Using CP2K 2026.2 with PBE, we computed the minimum direct gaps for a set of 10 crystals that contain barium, listed in the table that follows. The crystal structures were relaxed beforehand with PBEsol. Mean atomic masses are included for reference. They come from the formulas, not from the calculations.

```
crystal                minimum direct gap (eV)  mean atomic mass (u)
Ba3HfTi2O9 (Amm2)                        2.318                  55.3
BaCaSn2O6 (Pm)                           1.239                  51.1
BaSrTi2O6 (I4mm)                         1.859                  41.7
Ba2YTaO6 (Fm-3m)                         3.510                  64.1
Ba2YNbO6 (P4/mmm)                        0.171                  55.2
Ba4Ta2O9 (P6_3/m)                        4.155                  70.3
BaTi2PbO6 (I4mm)                         2.063                  53.6
BaSrLi2H6 (P4/mmm)                       2.021                  24.5
Ba3SrNb2O9 (P6_3/mmc)                    3.486                  55.3
Ba3ZrTi2O9 (Cmm2)                        2.391                  49.5
```

Sorting the table by mean atomic mass shows that the minimum direct gap mostly increases along with it, in the sense that a higher mean atomic mass tends to go with a larger minimum direct gap. An exception to this trend shows up with Ba2YNbO6 and BaSrLi2H6. Although Ba2YNbO6 has the higher mean atomic mass of the two (55.2 u against 24.5 u), its minimum direct gap is smaller, at 0.171 eV against 2.021 eV. The same happens with BaTi2PbO6 and Ba3ZrTi2O9. Although BaTi2PbO6 has the higher mean atomic mass of the two (53.6 u versus 49.5 u), its minimum direct gap is smaller, with 2.063 eV for BaTi2PbO6 against 2.391 eV for Ba3ZrTi2O9. The minimum direct gap spans from 0.171 eV for Ba2YNbO6 up to 4.155 eV for Ba4Ta2O9.